Crystals that contain scandium compared by lattice thermal conductivity at 300 K and density

Below are the lattice thermal conductivity at 300 K and density of 10 crystals that contain scandium, all calculated in UPET at the PET-OMat-S+D3(BJ) level.

```
crystal                lattice thermal conductivity at 300 K (W/(m K))  density (g/cm³)
ScGaN2 (P3m1)                                                       48              4.6
Sc2GaN3 (P-3m1)                                                     11              5.2
ScInN2 (R-3m)                                                       10              6.5
ScAlIn2N4 (R3m)                                                      7              6.6
YScIn2N4 (R3m)                                                       7              6.8
ScNiSb (half-Heusler)                                               16              6.8
ScGaIn2N4 (R3m)                                                      4              7.2
ScAuSi (half-Heusler)                                               11              7.8
ScAuGe (half-Heusler)                                               13              8.7
ScAuSn (half-Heusler)                                               10              9.0
```

These data show no clear trend of density with lattice thermal conductivity at 300 K. Averaged over the 4 crystals that contain indium, the lattice thermal conductivity at 300 K is 7 W/(m K), against 18 W/(m K) for the remainder. The lattice thermal conductivity at 300 K is highest for ScGaN2, at 48 W/(m K), and lowest for ScGaIn2N4, at 4 W/(m K). In the series ScAuSi 11 W/(m K), ScAuGe 13 W/(m K), ScAuSn 10 W/(m K), one element moves down its group, but the lattice thermal conductivity at 300 K does not change in one direction.

These calculations do not show whether all of these crystals can be made. Some exist only on paper.